# Calculated ionisation energy and minimum direct gap for films that contain antimony

We calculated the ionisation energy and minimum direct gap of 9 films that contain antimony. The method was HSEsol. The program was VASP 6.6.1. The results are collected in the table below. The crystal structures were relaxed before these calculations. This was done with another method, PBE.

```
crystal            crystal structure    film  ionisation energy (eV)  minimum direct gap (eV)
Li3Sb(110)                     Fm-3m  13.9 Å                   4.289                      1.6
AlGaSbAs(11-20)                 P3m1   8.4 Å                   5.448                      2.0
BSb(110)                 zinc blende   3.7 Å                   5.438                      2.3
InSb(110)                zinc blende  18.8 Å                   4.944                      0.7
Al2GaSbAs2(11-20)               P3m1   8.4 Å                   5.506                      1.9
GeSnSb2Te5(010)                   Cm   6.2 Å                   4.860                      0.9
Sn2Sb2Se5(010)                    Cm   5.9 Å                   5.368                      1.8
GaIn2SbAs2(11-20)               P3m1   4.4 Å                   5.486                      2.1
Ga2SbAs(11-20)                  P3m1   8.4 Å                   5.367                      1.7
```

The ionisation energy is highest for Al2GaSbAs2(11-20). Its value is 5.506 eV. The ionisation energy is lowest for Li3Sb(110). Its value is 4.289 eV. Now compare the minimum direct gap with the ionisation energy. Crystals with a larger minimum direct gap mostly have a higher ionisation energy as well. This is a tendency, not a strict rule. The trend has exceptions, and BSb(110) and Al2GaSbAs2(11-20) are one example. BSb(110) has a larger minimum direct gap than Al2GaSbAs2(11-20) (2.3 eV versus 1.9 eV). Still, the ionisation energy of BSb(110) is lower (5.438 eV versus 5.506 eV). The table contains 4 crystals that contain gallium. For these, the mean ionisation energy comes to 5.452 eV. For all others it comes to 4.980 eV.